# Crystals that contain calcium: calculated volume per atom and density

The table lists the volume per atom and density of 12 crystals that contain calcium, calculated with r2SCAN+rVV10 in VASP. Mean atomic masses are obtained from the chemical formula, not from the calculations.

```
crystal         structure  mean atomic mass (u)  volume per atom (Å³)  density (g/cm³)
CaSiH6             P4/mmm                     9                   7.1              2.2
CaSiH6               Amm2                     9                   8.1              1.9
CaSiH6               R-3m                     9                   8.5              1.8
CaSiH6                R-3                     9                   8.4              1.8
CaMgF4               R-3m                    23                  11.5              3.4
CaO             CsCl type                    28                  12.2              3.8
CaSe            CsCl type                    60                  23.8              4.2
Ca2PtS3             P-6m2                    62                  19.4              5.3
CaIrN2               R-3m                    65                  11.6              9.4
CaCuI3   cubic perovskite                    97                  32.4              5.0
CaZnI4             P4/mmm                   102                  35.8              4.7
CaAgI3   cubic perovskite                   106                  37.2              4.7
```

As a tendency, the density is higher for the crystals with a higher mean atomic mass. CaAgI3 and CaIrN2 run against this tendency. The mean atomic mass is 106 u for CaAgI3 and 65 u for CaIrN2, but the density of CaAgI3, 4.7 g/cm³, is lower than that of CaIrN2, 9.4 g/cm³. Despite heavier atoms, CaAgI3 is less dense than CaIrN2. The reason is the larger volume per atom in CaAgI3: 37.2 Å³, against 11.6 Å³.